Calculated values of density, Poisson's ratio, Young's modulus and minimum optical phonon frequency are tabulated for 13 crystals of four elements. The method is PBEsol and the unnamed program.

```
crystal	density (g/cm³)	Poisson's ratio	Young's modulus (GPa)	min. optical phonon at Γ (cm⁻¹)
WMoSi2Ge2 (Amm2)	9.457	0.174	402	141.4
Zr3Al3Cu2Pd (P-62m)	6.545	0.275	187	131.8
TiAl5AgMo (P4/mmm)	5.223	0.250	193	130.3
Zr2MoC2N (P3m1)	7.560	0.241	420	122.6
W2MoSi4Ge2 (Fmm2)	9.606	0.169	425	120.6
ZrSiN2O (Cc)	3.541	0.336	127	117.8
TaWSi2C4 (P3m1)	8.250	0.325	237	70.1
In2Cu2SeS3 (C2)	5.128	0.343	68	66.5
GaIn2Sb2P (I-4m2)	5.409	0.282	68	42.8
CdPbAsP (Cc)	6.327	0.319	57	40.3
Cd3TeSeS (Imm2)	5.535	0.363	41	34.1
ZnHgTeSe (P3m1)	6.947	0.344	45	24.3
KBaTi2O6 (Fm-3m)	4.982	0.253	249	-111.7
```

Crystals with a higher Young's modulus mostly have a lower Poisson's ratio. Compare ZrSiN2O with CdPbAsP: the Young's modulus is 127 GPa and 57 GPa respectively, so ZrSiN2O has the higher Young's modulus, yet its Poisson's ratio is higher (0.336 against 0.319).

The highest Poisson's ratio belongs to Cd3TeSeS (0.363) and the lowest to W2MoSi4Ge2 (0.169). The mean Poisson's ratio is 0.208 over the 4 crystals that contain molybdenum and 0.316 over the remainder. Where a phonon frequency is listed as negative, the frequency is in fact imaginary. It follows that the structure cannot be stable in this form.